### Calculated minimum direct gaps of crystals that contain arsenic

For 13 crystals that contain arsenic, the minimum direct gaps were calculated with PBEsol in Quantum ESPRESSO 7.5 and are given in the table. Structure relaxation had been done separately with LDA. The mean atomic mass is fixed by the formula of each crystal.

\begin{tabular}{lrrr}
\hline
crystal & structure & mean atomic mass (u) & minimum direct gap (eV) \\
\hline
In3AsP2 & Imm2 & 80.22 & 0.32 \\
In3AsP2 & I-4m2 & 80.22 & 0.32 \\
FeAs2 & Pnnm & 68.56 & 0.49 \\
Al2SbAs & R3m & 62.66 & 0.56 \\
GaBSbAs & R3m & 69.30 & 0.84 \\
Ga3As2P & Imm2 & 65.00 & 1.04 \\
Al2InAs3 & I-4m2 & 65.59 & 1.11 \\
Ga3AsP2 & I-4m2 & 57.67 & 1.37 \\
Al3AsP2 & Imm2 & 36.30 & 1.43 \\
Al3As2P & Imm2 & 43.63 & 1.44 \\
Ga3AsP2 & Imm2 & 57.67 & 1.49 \\
Al3GaAsP3 & R3m & 39.81 & 1.72 \\
Al3AsP2 & I-4m2 & 36.30 & 1.73 \\
\hline
\end{tabular}

The minimum direct gap tends to fall as the mean atomic mass rises across the table. Al2InAs3 and Al2SbAs are one exception to this tendency: Al2InAs3 has the higher mean atomic mass (65.59 u against 62.66 u), yet its minimum direct gap is larger (1.11 eV against 0.56 eV). The mean minimum direct gap is 0.58 eV for the 3 crystals that contain indium and 1.21 eV for the others. The minimum direct gap along Al3AsP2 (Imm2) 1.43 eV, Ga3AsP2 (Imm2) 1.49 eV, In3AsP2 (Imm2) 0.32 eV shows no steady trend down the group.